## Computed values of surface energy, work function and mean nearest-neighbour distance, films that contain tungsten

Here you find 9 films that contain tungsten, each with its surface energy, work function and mean nearest-neighbour distance. These numbers come from r2SCAN calculations run in VASP.

| crystal | crystal structure | film | surface energy (J/m²) | work function (eV) | mean nearest-neighbour distance (Å) |
|---|---|---|---|---|---|
| WN(11-20) | WC type | 10.0 Å | 1.9 | 4.478 | 2.15 |
| WMoC(100) | Pca2_1 | 12.1 Å | 3.1 | 4.220 | 2.08 |
| Ta2W2CN3(100) | Imm2 | 5.8 Å | 3.1 | 4.599 | 2.10 |
| NbWMo(010) | Fmm2 | 11.3 Å | 3.0 | 4.596 | 2.72 |
| HfWC(11-20) | P3m1 | 7.7 Å | 3.2 | 3.465 | 2.11 |
| WMoSi4(110) | P4/mmm | 9.0 Å | 2.4 | 4.234 | 2.53 |
| TiW3(100) | C2/m | 4.5 Å | 3.2 | 4.698 | 2.59 |
| NbWSi4(100) | Cmmm | 4.6 Å | 2.1 | 4.293 | 2.51 |
| WB2(10-10) | P6_3/mmc | 5.0 Å | 2.7 | 4.556 | 1.81 |

There is no clear connection between the surface energy and the work function of these crystals. Splitting the table helps here: the 3 crystals that contain carbon have an average surface energy of 3.1 J/m², the other crystals one of 2.5 J/m².